Lattice parameter a and formation energy of crystals of space group P-62m that contain silicon

12 crystals of space group P-62m that contain silicon were calculated with PET-OMat-S in UPET. The table gives their lattice parameter a and formation energy.

```
crystal	a (Å)	formation energy (eV/atom)
Ti3Co3SiGe2	6.19	-0.67
PdIrSi	6.34	-0.56
Ni2Si	6.41	-0.54
Ti3Pd3Si2Ge	6.45	-0.75
Fe6SiGe2	6.48	-0.17
Pt2Si	6.49	-0.63
Pd2Si	6.51	-0.69
GaNi6Si2	6.56	-0.44
HfRuSi	6.66	-0.93
Ti3V3Si2Ge	6.75	-0.55
VWSi	6.85	-0.28
HfTiSi	6.96	-0.72
```

The formation energy ranges from -0.93 eV/atom for HfRuSi to -0.17 eV/atom for Fe6SiGe2. Lattice parameter a and formation energy look unrelated across these entries. Ti3Pd3Si2Ge and Fe6SiGe2 have nearly the same lattice parameter a, 6.45 Å and 6.48 Å, but clearly different formation energies, -0.75 eV/atom and -0.17 eV/atom.